**Values of Poisson's ratio, density and Fermi velocity in crystals of the CsCl type**

The Poisson's ratio, density and Fermi velocity in this table rest on calculations with PBEsol in VASP 6.6.1 and cover 13 crystals of the CsCl type.

| crystal | Poisson's ratio | density (g/cm³) | mean Fermi velocity (×10⁵ m/s) |
|---|---|---|---|
| FeRh | 0.3320 | 10.122 | 3.090 |
| LaIn | 0.3214 | 7.131 | 3.321 |
| ZrZn | 0.3155 | 7.273 | 3.325 |
| GdZn | 0.3018 | 8.355 | 3.403 |
| MnSi | 0.2901 | 6.506 | 4.108 |
| YAl | 0.2590 | 4.249 | 5.431 |
| BaCd | 0.2302 | 5.816 | 6.273 |
| BaZn | 0.2001 | 5.304 | 6.352 |
| BaHg | 0.2660 | 8.241 | 6.793 |
| PtSn | 0.4823 | 14.162 | 7.252 |
| PdSi | 0.4186 | 8.099 | 9.327 |
| NaHg | 0.3849 | 7.645 | 10.718 |
| NaPb | 0.3440 | 7.059 | 11.856 |

The table shows a tendency for the Poisson's ratio to be higher when the density is higher. BaHg runs against this trend. Its density is higher than that of NaPb (8.241 g/cm³ against 7.059 g/cm³), yet its Poisson's ratio is lower (0.2660 against 0.3440).

Likewise, FeRh has a higher density than PdSi (10.122 g/cm³ against 8.099 g/cm³) and still a lower Poisson's ratio (0.3320 against 0.4186). The Poisson's ratio climbs steadily along BaZn 0.2001, BaCd 0.2302, BaHg 0.2660, where a single element descends its group. A mean Poisson's ratio of 0.2321 holds for the 3 crystals that contain barium, against 0.3450 for the rest. A similar density does not mean a similar Poisson's ratio: BaHg has 8.241 g/cm³ and 0.2660, PdSi has 8.099 g/cm³ and 0.4186.